Calculated volume per atom and lattice parameter c for crystals of space group I4_1/a

The table lists 14 crystals of space group I4_1/a with their volume per atom and lattice parameter c. I calculated all values with PBE in CP2K 2026.2.

```
crystal  volume per atom (Å³)    c (Å)
ZrHfS4                 20.915  12.9256
BaWO4                  17.401  12.8793
SrWO4                  15.349  12.2108
CaMoO4                 13.583  11.6380
CaWO4                  13.568  11.5674
BiVO4                  13.285  11.8482
CaSeO4                 13.192  12.0250
YVO4                   12.084  11.3209
ZrTiO4                 11.063  10.6116
HfTaO4                 11.041  10.3192
ZrGeO4                 10.785  10.7126
HfGeO4                 10.531  10.5956
NiCu2O4                10.078  10.3055
HfSiO4                  9.829  10.5172
```

The volume per atom and the lattice parameter c tend to rise together in this table. Compare CaMoO4 with CaSeO4: CaMoO4 has the larger volume per atom (13.583 Å³ versus 13.192 Å³), but a lattice parameter c (11.6380 Å) that is smaller than that of CaSeO4 (12.0250 Å). Averaged over the 3 crystals that contain tungsten, the volume per atom is 15.439 Å³, against 12.399 Å³ for the rest. The volume per atom is largest for ZrHfS4 and smallest for HfSiO4, at 20.915 Å³ and 9.829 Å³ respectively. The series CaWO4 13.568 Å³, SrWO4 15.349 Å³, BaWO4 17.401 Å³ varies a single element down its group. The volume per atom rises throughout.